The table lists substitution energy, gap between filled and empty levels and distance to the site's neighbours for 17 germanium-doped crystals that contain silicon, calculated with r2SCAN in the unnamed plane-wave code.

```
crystal     crystal structure                      defect  substitution energy (eV)  gap between filled and empty levels (eV)  mean distance to neighbours (Å)
ZrSiO4               I4_1/amd  Ge-doped, cell of 36 atoms                      3.98                                       5.2                             1.73
ZrHfSi2O8               I-4m2  Ge-doped, cell of 48 atoms                      3.95                                       5.3                             1.73
SrSiO3       cubic perovskite  Ge-doped, cell of 40 atoms                      2.83                                       3.1                             1.90
SiC                    P6_3mc  Ge-doped, cell of 48 atoms                      5.21                                       0.5                             2.14
SiS2                    I-42d  Ge-doped, cell of 48 atoms                      1.02                                       3.3                             2.23
MgCu2SiS4              Pmn2_1  Ge-doped, cell of 32 atoms                      1.00                                       1.8                             2.24
ZnCu2SiS4              Pmn2_1  Ge-doped, cell of 32 atoms                      0.96                                       1.4                             2.24
CdSiP2                  I-42d  Ge-doped, cell of 32 atoms                      0.49                                       1.6                             2.33
MgCu2SiSe4             Pmn2_1  Ge-doped, cell of 32 atoms                      0.51                                       1.0                             2.39
TiFe4Si3               P4/mmm  Ge-doped, cell of 32 atoms                      1.34                                       0.1                             2.40
Si                       Ia-3  Ge-doped, cell of 64 atoms                      0.22                                       0.0                             2.42
SrSi2                  P4_132  Ge-doped, cell of 24 atoms                     -0.11                                       0.0                             2.46
Cd2Si2As3P                 C2  Ge-doped, cell of 32 atoms                      1.50                                       0.1                             2.50
BaSi2                  P4_332  Ge-doped, cell of 48 atoms                     -0.19                                       0.2                             2.52
Cu2HgSiTe4              I-42m  Ge-doped, cell of 40 atoms                      0.03                                       0.2                             2.63
SiSn                      R3m  Ge-doped, cell of 30 atoms                     -0.22                                       0.6                             2.64
Sr3SiO                   Pnma  Ge-doped, cell of 40 atoms                     -0.55                                       0.6                             3.38
```

Splitting the table gives a mean gap between filled and empty levels of 3.5 eV for the 4 crystals that contain oxygen and 0.8 eV for the rest. As a rule, where the gap between filled and empty levels is larger, the distance to the site's neighbours is smaller. Not every pair follows the rule. The gap between filled and empty levels of Ge-doped Sr3SiO is larger than that of Ge-doped Si, 0.6 eV against 0.0 eV, yet its distance to the site's neighbours, 3.38 Å, is larger than that of Ge-doped Si, 2.42 Å. The defect energies use the pure elements as the source and sink of atoms. The defects themselves are neutral.